For this numerical experiment the net spin moments per atom of 6 crystals that contain lanthanum were calculated with r2SCAN, using VASP 6.6.1, and the results are collected in the following table. The structures used here were not relaxed in the present calculations but had previously been relaxed with PBE+U. The mean atomic mass listed for each crystal follows from its formula alone and does not come from the calculations.

```
crystal       structure  mean atomic mass (u)  net moment per atom (μB)
La3FeWO9           P6_3                    57                      0.00
Sr3LaV2O9      P6_3/mmc                    43                      0.07
La3Ni2O7           Cmcm                    54                      0.25
La3V5SnO14           C2                    44                      0.09
LaCoO3              P-1                    49                      0.00
Ba2La2Ni4O11       Cmmm                    51                      0.21
```

In the present set, the net spin moment per atom varies without any clear dependence on the mean atomic mass.